Calculated density, mean nearest-neighbour distance and Young's modulus of crystals that contain phosphorus

The following table holds calculated density, mean nearest-neighbour distance and Young's modulus for 11 crystals that contain phosphorus. The calculations used PW91 and were run in SIESTA 5.4.2. Mean atomic masses are given by the formula of each crystal and are not calculated results. The volumes obtained with PW91 are typically a little larger than measured values, and the densities are correspondingly a little too low.

```
crystal      structure  density (g/cm³)  mean atomic mass (u)  mean nearest-neighbour distance (Å)  Young's modulus (GPa)
BP            wurtzite             2.88                  20.9                                1.980                  352.8
GaBP2              R3m             3.61                  35.6                                2.117                  176.9
MgSiP2           I-42d             2.20                  28.6                                2.354                   85.7
AlP           wurtzite             2.27                  29.0                                2.393                  114.2
GaP           wurtzite             3.94                  50.3                                2.395                  122.2
InP        zinc blende             4.52                  72.9                                2.591                   79.1
Li3P             Fm-3m             1.60                  12.9                                2.597                   86.1
Cd4PTe2Br         Pmm2             5.02                 102.0                                2.657                   25.5
Ca3GeP           Pm-3m             2.39                  44.8                                2.912                   55.0
KMgP            P4/nmm             2.05                  31.5                                2.916                   51.2
BaPI                Cc             4.43                  98.4                                2.931                   24.3
```

On the whole, a higher Young's modulus goes with a smaller mean nearest-neighbour distance. GaP and MgSiP2 depart from this pattern. The Young's modulus is higher for GaP (122.2 GPa) than for MgSiP2 (85.7 GPa), yet the mean nearest-neighbour distance of GaP, at 2.395 Å, is larger than the 2.354 Å found for MgSiP2. Of the crystals in the table, BP has the highest Young's modulus, 352.8 GPa, and BaPI the lowest Young's modulus, 24.3 GPa.